## Outward shift of the neighbours, density of states near the Fermi level and maximum shift of a host atom across point defects in crystals that contain cobalt

Take 8 point defects in crystals that contain cobalt. Their outward shift of the neighbours, density of states near the Fermi level and maximum shift of a host atom were worked out with PBEsol in VASP, and that is what the table shows.

```
crystal     crystal structure                                                       defect  mean outward shift of neighbours (Å)  DOS within 0.4 eV of the Fermi level (states/eV per atom)  max. shift of a host atom (Å)
Zr6Al16Co7              Fm-3m            Zr-on-Co antisite (site 1 of 2), cell of 29 atoms                                  0.17                                                        0.8                          0.175
CoNi2Si6               I4/mmm                          Si-on-Co antisite, cell of 36 atoms                                  0.12                                                        0.3                          0.120
LaAl4Co                  Pmma                  Al vacancy (next to 2 Co), cell of 23 atoms                                  0.07                                                        0.4                          0.114
Al2CoAg                P4/mmm                                 Al vacancy, cell of 31 atoms                                  0.05                                                        0.4                          0.136
Co2NiS4                spinel                                 Ni vacancy, cell of 27 atoms                                  0.00                                                        0.6                          0.038
Fe2Co3Ni3                P4mm  Ni-on-Fe antisite (next to 4 Co and 8 Ni), cell of 32 atoms                                 -0.01                                                        1.0                          0.025
TaCo2Rh                P4/mmm                                 Rh vacancy, cell of 31 atoms                                 -0.04                                                        1.0                          0.093
CoPtO2                   R-3m                          Co-on-Pt antisite, cell of 28 atoms                                 -0.09                                                        0.3                          0.090
```

The Zr-on-Co antisite in Zr6Al16Co7 comes out with the largest maximum shift of a host atom in the table, 0.175 Å, while the Ni-on-Fe antisite in Fe2Co3Ni3 has the smallest, 0.025 Å. Looking across the table, a larger maximum shift of a host atom tends to come with a larger outward shift of the neighbours. An exception is the Rh vacancy in TaCo2Rh: its maximum shift of a host atom is larger than that of the Ni vacancy in Co2NiS4 (0.093 Å against 0.038 Å), yet its outward shift of the neighbours is smaller (-0.04 Å against 0.00 Å). If you split the table, the 3 crystals that contain aluminium come to a mean maximum shift of a host atom of 0.142 Å, and the rest to 0.073 Å.